The following table brings together 11 crystals that contain nitrogen, with mean nearest-neighbour distance, density, minimum direct gap and formation energy for each, as calculated with PBE in the program VASP.

| crystal | mean nearest-neighbour distance (Å) | density (g/cm³) | minimum direct gap (eV) | formation energy (eV/atom) |
|---|---|---|---|---|
| LuSbN2F2 (P-4m2) | 2.1078 | 7.777 | 0.415 | -1.561 |
| Sc3AlInN5 (Cm) | 2.1813 | 5.112 | 1.478 | -1.242 |
| Sc2GaN3 (P6_3/mmc) | 2.1018 | 4.327 | 1.272 | -1.221 |
| Y2Al3GaN6 (Cm) | 1.9691 | 4.375 | 2.269 | -1.153 |
| LiNO3 (R-3c) | 1.4500 | 2.280 | 3.358 | -0.985 |
| ScAl2InN4 (Pmm2) | 1.9768 | 4.615 | 1.198 | -0.941 |
| ScB3N4 (Cm) | 1.5561 | 3.173 | 0.956 | -0.928 |
| LiAgN2O4 (Cm) | 1.4860 | 3.316 | 1.549 | -0.531 |
| B2PN (P3m1) | 1.6997 | 3.124 | 0.920 | -0.247 |
| Si3GeSnPbN8 (Pm) | 1.8118 | 5.467 | 1.112 | -0.180 |
| GaIn3BN5 (R3m) | 1.9477 | 6.215 | 0.154 | 0.132 |

Of all the crystals listed, LuSbN2F2 has the highest density, namely 7.777 g/cm³, and LiNO3 the lowest, namely 2.280 g/cm³. There is a general trend linking the two properties. Crystals whose density is higher mostly have a mean nearest-neighbour distance that is larger too. The trend does not always hold. Si3GeSnPbN8 has a higher density than Sc2GaN3 (5.467 g/cm³ against 4.327 g/cm³), yet its mean nearest-neighbour distance is smaller: 1.8118 Å compared with 2.1018 Å. The volumes from PBE are generally slightly larger than measured values, and the densities slightly smaller as a result.